Table of defect formation energy, maximum shift of a host atom and density of states near the Fermi level for point defects in crystals that contain carbon

These are calculated values, not measured ones: defect formation energy, maximum shift of a host atom and density of states near the Fermi level for 10 point defects in crystals that contain carbon, computed with PBEsol using VASP.

```
crystal	crystal structure	defect	defect formation energy (eV)	max. shift of a host atom (Å)	DOS within 0.4 eV of the Fermi level (states/eV per atom)
Si4Ge2SnC3	P3m1	Si-on-Ge antisite (site 2 of 2), cell of 30 atoms	-0.2	0.0	0.17
Si3Ge3SnC	Pmm2	Sn-on-Si antisite (next to 2 C), cell of 32 atoms	0.2	0.3	0.20
Si3Ge2C	P3m1	Ge-on-Si antisite (next to 1 C), cell of 24 atoms	0.5	0.1	0.14
Si5C	P2/m	He interstitial, cell of 25 atoms	1.2	0.1	0.13
Nb3C2I	P-3m1	B interstitial, cell of 25 atoms	2.0	1.5	0.42
Nb3CN2	P-6m2	C-on-N antisite, cell of 24 atoms	2.3	0.0	0.44
SiC	Imm2	Si-on-C antisite (site 1 of 3), cell of 30 atoms	2.6	0.5	0.20
Ti5CN4	R-3m	N vacancy (site 2 of 2), cell of 39 atoms	2.8	0.1	0.38
Hf4CN3	R-3m	Hf vacancy (next to 6 N), cell of 31 atoms	3.0	0.1	0.23
WMoSiC	P3m1	W vacancy, cell of 35 atoms	3.2	0.2	0.54
```

The Si-on-Ge antisite in Si4Ge2SnC3 sits at the low end with a defect formation energy of -0.2 eV, and the W vacancy in WMoSiC at the high end with 3.2 eV. There is a tendency for the defect formation energy to be higher where the density of states near the Fermi level is higher. The trend breaks for the C-on-N antisite in Nb3CN2 and the Hf vacancy in Hf4CN3. Although the C-on-N antisite in Nb3CN2 has the higher density of states near the Fermi level of the two (0.44 states/eV per atom and 0.23 states/eV per atom), its defect formation energy is lower, at 2.3 eV against 3.0 eV. The 3 crystals that contain germanium have a mean defect formation energy of 0.2 eV, against 2.4 eV for the rest.

All defects here are neutral. Their energies refer to atoms exchanged with the pure elements.